The table holds the electron affinity and minimum direct gap of 10 films with (100) faces. All values are my own calculations with AM05, run in SIESTA. Before these calculations I relaxed the structures with PBEsol.

| crystal | crystal structure | film | electron affinity (eV) | minimum direct gap (eV) |
|---|---|---|---|---|
| GaIn2As3(100) | Imm2 | 6.3 Å | 4.40 | 0.9 |
| Al2GaP2N(100) | Imm2 | 3.6 Å | 3.98 | 1.3 |
| In5BiSb4(100) | Imm2 | 4.7 Å | 3.42 | 1.3 |
| InHO2(100) | Pmn2_1 | 8.2 Å | 4.60 | 1.5 |
| Cd3Te2Se(100) | I-4m2 | 6.8 Å | 3.58 | 1.6 |
| ZnSiN2(100) | Pna2_1 | 7.9 Å | 3.32 | 2.2 |
| Ba2CaB2O6(100) | C2/m | 4.2 Å | 0.41 | 2.7 |
| MgZn2S3(100) | I-4m2 | 3.8 Å | 2.87 | 3.4 |
| HfO2(100) | P4_2/nmc | 8.9 Å | 1.56 | 3.4 |
| BaCaZr2O6(100) | Imm2 | 5.8 Å | 0.64 | 4.0 |

There is a tendency for the minimum direct gap to be smaller in crystals whose electron affinity is larger, but it does not hold for every pair. InHO2(100) does not fit this: its electron affinity is larger than that of Al2GaP2N(100) (4.60 eV against 3.98 eV), yet its minimum direct gap is larger (1.5 eV against 1.3 eV). I get a mean minimum direct gap of 1.2 eV for the 3 crystals that contain indium and 2.7 eV for the remaining ones.